# Computed minimum optical phonon frequency and volume per atom for crystals of space group P-3m1

The minimum optical phonon frequency and volume per atom shown here for 15 crystals of space group P-3m1 were not measured but calculated, with MACE-MPA-0 as implemented in MACE 0.3.16.

| crystal | min. optical phonon at Γ (cm⁻¹) | volume per atom (Å³) |
|---|---|---|
| Fe3Ni2Ir4Si3 | −26.1 | 12.76 |
| Ni5Pd | 31.8 | 11.81 |
| CrW2 | 60.6 | 15.07 |
| Cu3IBr2 | −50.3 | 21.22 |
| Y2SbTe2S | −26.5 | 27.66 |
| TiNb2Ru3 | 79.7 | 15.57 |
| Ba3CaRu2Se9 | −97.8 | 27.62 |
| TaNb2Ru9 | 48.6 | 15.07 |
| Ag2Au3Pt4Sn3 | 13.1 | 18.46 |
| NbV2C3 | 153.6 | 9.81 |
| MgCd2O3 | 88.6 | 12.26 |
| Sc2GaN3 | 104.0 | 10.86 |
| Rh3Mo2 | −57.6 | 14.77 |
| Sr3SO2 | 75.4 | 20.71 |
| CrMo2N3 | 84.1 | 9.51 |

A tendency was apparent for the minimum optical phonon frequency to be lower in crystals whose volume per atom was larger. This did not hold for Sr3SO2 and Fe3Ni2Ir4Si3. The volume per atom of Sr3SO2, 20.71 Å³, exceeded that of Fe3Ni2Ir4Si3, 12.76 Å³, but the minimum optical phonon frequency of Sr3SO2 was higher, at 75.4 cm⁻¹ against −26.1 cm⁻¹. Of the crystals in the table, NbV2C3 had the highest minimum optical phonon frequency, at 153.6 cm⁻¹, and Ba3CaRu2Se9 the lowest, at −97.8 cm⁻¹. Among the crystals in the table, 3 contain niobium. Their mean minimum optical phonon frequency was 94.0 cm⁻¹, while that of the others was 16.6 cm⁻¹. The phonon frequencies were listed in the table, with imaginary frequencies given as negative numbers. Any such frequency meant that the structure was not stable as given.